Calculated Fermi velocity and maximum atomic spin moment of crystals that contain iron

For 11 crystals that contain iron, the Fermi velocity and maximum atomic spin moment were calculated in FLEUR at the LDA level and are listed in the table. The crystal structures were relaxed beforehand with PBEsol. Unlike the other columns, the mean atomic mass needs no calculation and follows from the formula.

| crystal | mean atomic mass (u) | mean Fermi velocity (×10⁵ m/s) | max. spin moment of an atom (μB) |
|---|---|---|---|
| AlFeCo2 (Heusler) | 50 | 4.790 | 2.628 |
| FeNiPt2 (Pmmm) | 126 | 2.984 | 2.821 |
| Fe2NiPd (Pmm2) | 69 | 2.843 | 2.624 |
| FePd3 (Cu3Au type) | 94 | 2.782 | 3.141 |
| Fe3Pd (Cu3Au type) | 68 | 2.673 | 2.478 |
| Fe2PdRu (Pmmm) | 80 | 2.655 | 1.955 |
| AlFePtRh (Pmmm) | 95 | 2.496 | 2.883 |
| HfFeCoNi (Pmm2) | 88 | 2.143 | 2.434 |
| MnFe2Co (P4/mmm) | 56 | 2.037 | 2.098 |
| FeNiAu2 (P4/mmm) | 127 | 2.010 | 2.811 |
| Fe3Si (Cu3Au type) | 49 | 1.717 | 1.717 |

The mean atomic mass and the maximum atomic spin moment tend to rise together: where the mean atomic mass is higher, the maximum atomic spin moment is usually larger. The tendency does not hold for Fe2PdRu and AlFeCo2. With a mean atomic mass of 80 u against 50 u, Fe2PdRu still has a maximum atomic spin moment of 1.955 μB, which is smaller than the 2.628 μB of AlFeCo2. Of all entries, FePd3 reaches the largest maximum atomic spin moment with 3.141 μB, while Fe3Si stays at 1.717 μB, the smallest value listed.